### The transverse speed of sound and mean nearest-neighbour distance of crystals that contain hydrogen

Here we summarize WC calculations in SIESTA of the transverse speed of sound and mean nearest-neighbour distance for 8 crystals that contain hydrogen. The mean atomic mass is not a result of the calculations. It follows directly from the formula.

| crystal | transverse speed of sound (km/s) | mean atomic mass (u) | mean nearest-neighbour distance (Å) |
|---|---|---|---|
| LiH (rock salt) | 7.5 | 3.97 | 2.0021 |
| VH2 (fluorite) | 4.6 | 17.65 | 1.8079 |
| NaH (rock salt) | 3.8 | 12.00 | 2.4055 |
| NbH2 (fluorite) | 3.5 | 31.64 | 1.9618 |
| KH (rock salt) | 2.7 | 20.05 | 2.8099 |
| Li4AsH (I4_1/a) | 2.5 | 17.28 | 1.9688 |
| RbH (rock salt) | 1.7 | 43.24 | 2.9681 |
| CsH (rock salt) | 1.5 | 66.96 | 3.1315 |

The transverse speed of sound is highest for LiH, with 7.5 km/s, and lowest for CsH, with 1.5 km/s. On the whole, a higher transverse speed of sound goes with a lower mean atomic mass, but not in every case. Compare NbH2 and Li4AsH. The transverse speed of sound is higher for NbH2 (3.5 km/s against 2.5 km/s), but the mean atomic mass of NbH2 is higher (31.64 u against 17.28 u), contrary to the trend. Along LiH 7.5 km/s, NaH 3.8 km/s, KH 2.7 km/s, RbH 1.7 km/s, CsH 1.5 km/s, where one element moves down its group and the rest stays the same, the transverse speed of sound goes down at every step.